**Calculated outward shift of the neighbours and maximum shift of a host atom of germanium vacancies in crystals that contain tin**

The following table gives outward shift of the neighbours and maximum shift of a host atom for 17 germanium vacancies in crystals that contain tin. These are calculated values, obtained with the unnamed plane-wave code at the PBEsol level.

\begin{tabular}{lrrrr}
\hline
crystal & crystal structure & defect & mean outward shift of neighbours (Å) & max. shift of a host atom (Å) \\
\hline
Si5Ge7Sn2 & Imm2 & Ge vacancy (site 2 of 4), cell of 27 atoms & -0.46 & 1.90 \\
Si3Ge5Sn2 & Imm2 & Ge vacancy (site 2 of 3), cell of 29 atoms & -0.48 & 1.62 \\
Si2Ge7Sn5 & R3m & Ge vacancy (site 4 of 7), cell of 41 atoms & -0.55 & 0.65 \\
SiGe6Sn5 & P31m & Ge vacancy (site 1 of 3), cell of 35 atoms & -0.30 & 0.63 \\
Si4GeSn & P-1 & Ge vacancy, cell of 35 atoms & -0.31 & 0.56 \\
Ge9Sn & R3m & Ge vacancy (site 3 of 9), cell of 29 atoms & -0.45 & 0.53 \\
Si5Ge6Sn & P3m1 & Ge vacancy (site 5 of 6), cell of 47 atoms & -0.44 & 0.52 \\
SiGe7Sn2 & Cm & Ge vacancy (site 7 of 7), cell of 29 atoms & -0.44 & 0.51 \\
Ge3Sn & P6\_3mc & Ge vacancy (next to 1 Ge and 3 Sn), cell of 31 atoms & -0.46 & 0.50 \\
Ge2Sn3C & P3m1 & Ge vacancy (site 2 of 2), cell of 23 atoms & -0.44 & 0.50 \\
Ge15Sn & P3m1 & Ge vacancy (site 1 of 15), cell of 47 atoms & -0.47 & 0.49 \\
SiGe3Sn2N8 & R3m & Ge vacancy, cell of 27 atoms & 0.15 & 0.32 \\
Ge3SnTe2Se2 & P1 & Ge vacancy (site 3 of 3), cell of 31 atoms & 0.04 & 0.28 \\
SiGeSnN4 & Cm & Ge vacancy (6-fold site), cell of 27 atoms & 0.09 & 0.25 \\
Ge5SnN8 & Pm & Ge vacancy (site 1 of 5), cell of 27 atoms & -0.09 & 0.24 \\
Ge5SnSe6 & Pm & Ge vacancy (site 3 of 3), cell of 23 atoms & 0.05 & 0.23 \\
GeSnSeS & R3m & Ge vacancy, cell of 27 atoms & 0.12 & 0.20 \\
\hline
\end{tabular}

There is a general tendency for the outward shift of the neighbours to be smaller where the maximum shift of a host atom is larger. This does not hold for every pair. The Ge vacancy in SiGe6Sn5 has the larger maximum shift of a host atom (0.63 Å against 0.49 Å for the Ge vacancy in Ge15Sn), yet its outward shift of the neighbours is larger: -0.30 Å against -0.47 Å.

Averaged over the 3 crystals that contain selenium, the outward shift of the neighbours is 0.07 Å. For the others the mean is -0.33 Å. Of the crystals listed, the Ge vacancy in SiGe3Sn2N8 has the largest outward shift of the neighbours (0.15 Å) and the Ge vacancy in Si2Ge7Sn5 the smallest (-0.55 Å).